The surface energy, work function and mean nearest-neighbour distance given below for 9 films that contain nitrogen come from calculations with PBEsol in Quantum ESPRESSO.

```
crystal	crystal structure	film	surface energy (J/m²)	work function (eV)	mean nearest-neighbour distance (Å)
Ta3CN2(010)	Amm2	13.7 Å	3.5	4.5	2.0536
WMo2N3(11-20)	P-6m2	8.5 Å	2.2	4.4	2.0981
TaNb3N4(100)	Imm2	7.4 Å	2.9	4.1	2.0906
HfTiN2(100)	C2/m	4.6 Å	3.1	3.9	2.0646
NbN(11-20)	WC type	4.4 Å	3.2	3.9	2.0985
Ti3MoCN(010)	Imm2	4.2 Å	2.1	3.5	2.0306
TiCrN2(110)	P4/mmm	8.3 Å	1.4	3.4	2.0158
YN(110)	rock salt	8.6 Å	2.5	2.7	2.3112
Ba2N(11-20)	R-3m	7.9 Å	0.3	2.0	2.4938
```

- The surface energy tends to follow the work function, being higher for most crystals whose work function is larger.
- WMo2N3(11-20) and HfTiN2(100) go against this tendency: with a work function of 4.4 eV, WMo2N3(11-20) exceeds HfTiN2(100) (3.9 eV) in this respect, yet its surface energy, 2.2 J/m², is lower than that of HfTiN2(100), 3.1 J/m².
- The surface energy is highest for Ta3CN2(010) (3.5 J/m²) and lowest for Ba2N(11-20) (0.3 J/m²).